### Crystals of two elements: formation energy and maximum zone-centre phonon frequency without LO shift

For 12 crystals of two elements, formation energy and maximum zone-centre phonon frequency without LO shift were calculated with PET-MAD-S 1.6 using UPET 0.3.1. The results are tabulated below.

| crystal | structure | formation energy (eV/atom) | max. phonon at Γ, no LO shift (cm⁻¹) |
|---|---|---|---|
| ReW2 | Fmmm | 0.054 | 177.5 |
| NbAg7 | Im-3m | 0.323 | 181.7 |
| WAs2 | Pa-3 | 0.462 | 200.0 |
| WMo7 | P2/m | 0.001 | 226.2 |
| Ge5Sn7 | Cm | 0.068 | 238.8 |
| Na3P | P6_3/mmc | -0.473 | 241.4 |
| Ge3Pb | P3m1 | 0.183 | 263.7 |
| TiGa | P4/mmm | -0.539 | 269.0 |
| CdF2 | fluorite | -2.520 | 310.2 |
| Hf3S4 | C2/m | -1.677 | 371.0 |
| SrSi2 | Pnma | -0.393 | 513.4 |
| HfB2 | P6/mmm | -1.082 | 753.1 |

The formation energy ranges from -2.520 eV/atom for CdF2 to 0.462 eV/atom for WAs2. A higher maximum zone-centre phonon frequency without LO shift generally goes with a lower formation energy in this set.

An exception: the maximum zone-centre phonon frequency without LO shift of Ge3Pb is higher than that of WMo7 (263.7 cm⁻¹ against 226.2 cm⁻¹), whereas its formation energy is higher (0.183 eV/atom against 0.001 eV/atom). The 3 crystals that contain tungsten have a mean formation energy of 0.172 eV/atom, the others one of -0.679 eV/atom.